### Formation energy, mean nearest-neighbour distance, bulk modulus and minimum optical phonon frequency of crystals that contain zirconium

Here we give the formation energy, mean nearest-neighbour distance, bulk modulus and minimum optical phonon frequency for 9 crystals that contain zirconium. These are calculated values, obtained with MACE-MPA-0 in MACE 0.3.16.

| crystal | structure | formation energy (eV/atom) | mean nearest-neighbour distance (Å) | bulk modulus (GPa) | min. optical phonon at Γ (cm⁻¹) |
|---|---|---|---|---|---|
| ZrPb2 | Cmcm | -0.04 | 3.116 | 72.01 | 30.82 |
| Zr2Ni2SiGe3 | Pm | -0.50 | 2.485 | 118.19 | 64.85 |
| Zr3W3C5 | Cm | -0.50 | 2.130 | 245.54 | 108.05 |
| ZrTi2MoSi4 | C2/m | -0.55 | 2.517 | 139.61 | 57.78 |
| ZrHfSi2 | Pmc2_1 | -0.89 | 2.576 | 154.63 | 92.78 |
| Zr4CoNi3Si4 | Pm | -0.90 | 2.487 | 158.15 | 100.59 |
| Zr3HfN4 | Cmmm | -1.77 | 2.272 | 256.66 | 96.95 |
| KLaZr2O6 | Pmm2 | -3.31 | 2.198 | 131.24 | 48.96 |
| BaSrZr2O6 | Pmm2 | -3.37 | 2.243 | 142.54 | 54.56 |

Of all the crystals in the table, Zr3HfN4 has the highest bulk modulus (256.66 GPa) and ZrPb2 has the lowest bulk modulus (72.01 GPa). Where the minimum optical phonon frequency is higher, the bulk modulus is usually higher too. The trend has exceptions. Zr2Ni2SiGe3 has a higher minimum optical phonon frequency than BaSrZr2O6 (64.85 cm⁻¹ against 54.56 cm⁻¹), yet its bulk modulus, 118.19 GPa, is lower than that of BaSrZr2O6, 142.54 GPa. These results say nothing about whether each crystal can be made, and some of them exist only on paper.